### Minimum direct gaps of crystals that contain zinc

Listed: minimum direct gaps of 16 crystals that contain zinc, computed with GLLB-SC in GPAW 26.7.0. A separate HSE06 relaxation preceded these calculations. Mean atomic masses are taken from the formulas, not from the calculations.

| crystal | mean atomic mass (u) | minimum direct gap (eV) |
|---|---|---|
| ZnCu2SiTe4 (I-42m) | 91 | 0.967 |
| ZnAg2SnS4 (I-42m) | 66 | 1.305 |
| Zn2GaCuTe4 (I-42m) | 97 | 1.339 |
| Cu2ZnSnS4 (I-4) | 55 | 1.371 |
| ZnTe (P6_3mc) | 96 | 1.872 |
| ZnTe (wurtzite) | 96 | 1.894 |
| ZnSiAs2 (I-42d) | 61 | 2.002 |
| Mg2ZnCdTe4 (Cm) | 92 | 2.454 |
| MgZnPbSe3 (P3m1) | 89 | 2.568 |
| Mg3ZnTe4 (P-43m) | 81 | 3.176 |
| ZnAg2SiS4 (I-4) | 55 | 3.222 |
| ZnSnO3 (R3c) | 46 | 3.249 |
| TiZnO3 (I4/mcm) | 32 | 3.379 |
| V2Zn2O7 (C2/m) | 31 | 4.131 |
| Ta2ZnO6 (P4_2/mnm) | 58 | 5.365 |
| ZnSiO3 (R-3) | 28 | 6.662 |

At 6.662 eV, the minimum direct gap of ZnSiO3 is the largest in the table. The smallest is that of ZnCu2SiTe4, at 0.967 eV. Where the minimum direct gap is larger, the mean atomic mass is usually lower.

Compare MgZnPbSe3 (minimum direct gap 2.568 eV, mean atomic mass 89 u) with Cu2ZnSnS4 (minimum direct gap 1.371 eV, mean atomic mass 55 u). MgZnPbSe3 has the larger minimum direct gap, yet the higher mean atomic mass. The tendency is also broken by ZnTe (wurtzite) and ZnAg2SnS4. The minimum direct gap of ZnTe (wurtzite) is larger than that of ZnAg2SnS4 (1.894 eV compared with 1.305 eV), yet ZnTe (wurtzite) shows a higher mean atomic mass (96 u compared with 66 u). Averaged over the 5 crystals that contain oxygen, the minimum direct gap is 4.557 eV. Over the remaining crystals it is 2.015 eV.